# Crystals that contain bismuth, calculated band gaps

Values of band gaps for 10 crystals that contain bismuth are given below. They were calculated with VASP 6.6.1 at the optB88-vdW level. Structures were taken from an earlier relaxation with PBE+D3(BJ). The atomic mass column is taken from the formula. It was not calculated.

```
crystal      structure  band gap (eV)  mean atomic mass (u)
NbBiC2             R3m           0.33                    81
VBiSe4           P-6m2           0.00                    96
Bi2S2O          P4/nmm           0.91                   100
Ta2GaBiSe8          P2           0.00                   106
Bi2SeS2          P-3m1           0.00                   112
AuBiPF            P3m1           0.00                   114
BiSb3Te2Se4         Pm           0.26                   115
GaBiTe4           P2/m           0.00                   132
BiSbTe2Se          R3m           0.19                   133
Bi2Te3            R-3m           0.24                   160
```

The band gap does not follow the mean atomic mass in any clear way in these data.